The following table contains calculated values of densities of states near the Fermi level for 9 crystals that contain niobium. The calculations were carried out in VASP with r2SCAN+SOC. A different method, r2SCAN, had been used to relax the crystal structures before these calculations were made. No calculation is needed for the mean atomic mass, since it follows from the formula of each crystal.

\begin{tabular}{lrr}
\hline
crystal & DOS within 0.2 eV of the Fermi level (states/eV per atom) & mean atomic mass (u) \\
\hline
NbSi2 (I4/mmm) & 0.286 & 49.69 \\
NbW3 (Cmmm) & 0.362 & 161.11 \\
NbW7 (P-4m2) & 0.376 & 172.47 \\
MgNbPt2 (P4/mmm) & 0.379 & 126.84 \\
NbWSiC (Pmm2) & 0.444 & 79.21 \\
NbMo3 (Cmmm) & 0.474 & 95.19 \\
NbAlCu2 (P4/mmm) & 0.585 & 61.75 \\
NbRe3 (Cmmm) & 0.918 & 162.88 \\
Ta3Nb2 (I4/mmm) & 1.423 & 145.73 \\
\hline
\end{tabular}

- The highest density of states near the Fermi level in the table is found for Ta3Nb2 (1.423 states/eV per atom), and the lowest density of states near the Fermi level for NbSi2 (0.286 states/eV per atom).
- If the mean atomic mass and the density of states near the Fermi level of the crystals are compared, no clear pattern is found.
- The mean atomic mass of NbW3 (161.11 u) is close to that of NbRe3 (162.88 u). Their density of states near the Fermi level, however, differs clearly, with 0.362 states/eV per atom for NbW3 against 0.918 states/eV per atom for NbRe3.